# Calculated minimum direct gaps of crystals with the rock-salt structure

We report the minimum direct gaps of 10 crystals with the rock-salt structure. The values were obtained from PBE calculations in FLEUR. The crystal structures had been relaxed beforehand with a different method, LDA. The column for mean atomic mass is derived from the formula, not from the calculations.

| crystal | mean atomic mass (u) | minimum direct gap (eV) |
|---|---|---|
| PbSe | 143.1 | 0.2 |
| PbS | 119.6 | 0.2 |
| InN | 64.4 | 1.1 |
| RbF | 52.2 | 6.3 |
| SrO | 51.8 | 3.3 |
| ZnO | 40.7 | 2.7 |
| KF | 29.0 | 6.8 |
| CaO | 28.0 | 4.0 |
| MgO | 20.2 | 5.1 |
| LiF | 13.0 | 10.0 |

There is a tendency for the minimum direct gap to be smaller where the mean atomic mass is higher. The tendency does not hold for RbF and ZnO. Although RbF has a higher mean atomic mass, 52.2 u compared with 40.7 u, its minimum direct gap of 6.3 eV is larger than the 2.7 eV of ZnO. Another counterexample is KF. Although its mean atomic mass (29.0 u) is higher than that of MgO (20.2 u), its minimum direct gap (6.8 eV) is larger than that of MgO (5.1 eV). The minimum direct gap decreases steadily along the series MgO 5.1 eV, CaO 4.0 eV, SrO 3.3 eV, in which a single element moves down its group. Averaged over the 3 crystals that contain fluorine, the minimum direct gap is 7.7 eV, against 2.4 eV for the rest.